Listed here are 12 crystals that contain gold with their transverse speed of sound, longitudinal speed of sound and elastic constant C12, calculated at the MACE-MPA-0 level using MACE.

```
crystal	transverse speed of sound (km/s)	longitudinal speed of sound (km/s)	C12 (GPa)
V8Au (I4/mmm)	2.5	5.39	129.4
Th2AlAu3 (P-6m2)	1.6	3.36	107.1
AlGaAu (half-Heusler)	1.8	3.78	74.8
AgAu (P4/mmm)	1.4	3.13	72.5
Au4TeSe5 (I4/m)	1.6	3.41	65.1
AgAu2Sn3 (P-6m2)	1.1	2.84	64.5
AuPO2 (R-3m)	1.8	4.01	63.1
CuAuSnBi (P3m1)	1.3	2.94	62.7
ScAlAu (half-Heusler)	1.7	3.71	54.1
Na5Au3O4 (I4/mmm)	2.2	3.82	26.4
SrLi3AuSb2 (R3m)	1.8	3.40	24.8
AlIn2AuSb4 (P-4m2)	1.5	3.26	24.5
```

The transverse speed of sound is highest for V8Au and lowest for AgAu2Sn3, with values of 2.5 km/s and 1.1 km/s. As a tendency, the transverse speed of sound and the longitudinal speed of sound rise together: the crystals whose transverse speed of sound is higher are mostly those whose longitudinal speed of sound is higher. SrLi3AuSb2 does not fit this tendency: its transverse speed of sound is higher than that of ScAlAu (1.8 km/s against 1.7 km/s), yet its longitudinal speed of sound is lower (3.40 km/s against 3.71 km/s).